### Crystals that contain gold: calculated maximum zone-centre phonon frequency without LO shift, Poisson's ratio and Debye temperature

Calculated values of the maximum zone-centre phonon frequency without LO shift, Poisson's ratio and Debye temperature are reported for 17 crystals that contain gold. UPET was used throughout, with PET-OMat-S as the method.

```
crystal       structure  max. phonon at Γ, no LO shift (cm⁻¹)  Poisson's ratio  elastic Debye temperature (K)
In2AuSb3           Imm2                                 152.5            0.451                          83.19
InAu2Sb3           Imm2                                 155.0            0.405                         127.05
CrAu7             Fm-3m                                 165.5            0.393                         139.34
CuAuBiSb           P3m1                                 178.1            0.397                         147.21
NiAuPdSn           P3m1                                 239.7            0.420                         158.09
CuAu3        Cu3Au type                                 151.8            0.419                         158.60
AuPd3Sn4           C2/m                                 188.2            0.404                         167.14
VAu4O4            I-42m                                 733.0            0.392                         191.98
InCu2Au          P4/mmm                                 178.2            0.375                         213.97
MnAuSi     half-Heusler                                 222.0            0.387                         214.29
LaAlGaAu3          P2/m                                 290.8            0.337                         217.56
Ni2AuSn            Cmcm                                 222.4            0.394                         225.94
AuIrS2             R-3m                                 434.3            0.359                         238.56
Al2NiAu            P3m1                                 367.3            0.375                         265.71
Cu6Au              R-3m                                 246.6            0.370                         276.86
Co2AuSn          P4/mmm                                 222.8            0.312                         304.80
Al5Cu4Au             Cm                                 353.6            0.297                         375.46
```

A tendency for the Debye temperature to be higher in crystals whose maximum zone-centre phonon frequency without LO shift is higher can be seen in the table. An exception is found for VAu4O4 and Co2AuSn. The maximum zone-centre phonon frequency without LO shift of VAu4O4 is higher (733.0 cm⁻¹ against 222.8 cm⁻¹), yet its Debye temperature is lower (191.98 K against 304.80 K). The lowest maximum zone-centre phonon frequency without LO shift is obtained for CuAu3, with 151.8 cm⁻¹, and the highest for VAu4O4, with 733.0 cm⁻¹.